Films that contain selenium compared by mean nearest-neighbour distance, minimum direct gap and electron affinity

This table gives mean nearest-neighbour distance, minimum direct gap and electron affinity for 13 films that contain selenium. None of these values are measured. They come from PBE calculations carried out in GPAW.

<table>
<tr><th>crystal</th><th>crystal structure</th><th>film</th><th>mean nearest-neighbour distance (Å)</th><th>minimum direct gap (eV)</th><th>electron affinity (eV)</th></tr>
<tr><td>Na3AsSe4(100)</td><td>P-42_1c</td><td>14.8 Å</td><td>2.60</td><td>0.79</td><td>4.7</td></tr>
<tr><td>GeSnSe2(11-20)</td><td>R3m</td><td>6.2 Å</td><td>2.58</td><td>0.99</td><td>4.1</td></tr>
<tr><td>Sc2GeTe3Se(010)</td><td>Imm2</td><td>5.9 Å</td><td>2.72</td><td>1.03</td><td>4.2</td></tr>
<tr><td>Cd3TeSeS(010)</td><td>Imm2</td><td>8.8 Å</td><td>2.61</td><td>1.16</td><td>4.3</td></tr>
<tr><td>Ge5Se2O8(001)</td><td>–</td><td>9 Å, Se at the surface</td><td>1.84</td><td>1.23</td><td>5.1</td></tr>
<tr><td>Cd2TeSe(11-20)</td><td>P3m1</td><td>11.3 Å</td><td>2.69</td><td>1.24</td><td>4.2</td></tr>
<tr><td>InCuSeS(11-20)</td><td>R3m</td><td>4.0 Å</td><td>2.36</td><td>1.40</td><td>4.0</td></tr>
<tr><td>ZnCd2SeS2(11-20)</td><td>P3m1</td><td>8.3 Å</td><td>2.44</td><td>1.66</td><td>4.2</td></tr>
<tr><td>NaGaSe2(101)</td><td>I4/mcm</td><td>7.4 Å</td><td>2.53</td><td>1.94</td><td>3.5</td></tr>
<tr><td>ZnCd2TeSe2(11-20)</td><td>P3m1</td><td>4.4 Å</td><td>2.54</td><td>1.97</td><td>3.7</td></tr>
<tr><td>ZnCdTeSe(11-20)</td><td>R3m</td><td>4.4 Å</td><td>2.51</td><td>2.04</td><td>3.6</td></tr>
<tr><td>CaSe(110)</td><td>rock salt</td><td>4.2 Å</td><td>2.79</td><td>2.52</td><td>2.4</td></tr>
<tr><td>Si3Se2O4(100)</td><td>–</td><td>8 Å, Se at the surface</td><td>1.77</td><td>3.60</td><td>2.3</td></tr>
</table>

Looking at the electron affinity column, the largest value is 5.1 eV for Ge5Se2O8(001) and the smallest is 2.3 eV for Si3Se2O4(100). The electron affinity and the minimum direct gap tend to move in opposite directions here: a larger electron affinity usually comes with a smaller minimum direct gap. Ge5Se2O8(001) and GeSnSe2(11-20) go against this trend. Ge5Se2O8(001) has the larger electron affinity of the two (5.1 eV against 4.1 eV), yet its minimum direct gap (1.23 eV) is larger than that of GeSnSe2(11-20) (0.99 eV). If we separate out the 3 crystals that contain germanium, their mean electron affinity comes to 4.5 eV, against 3.7 eV for the rest.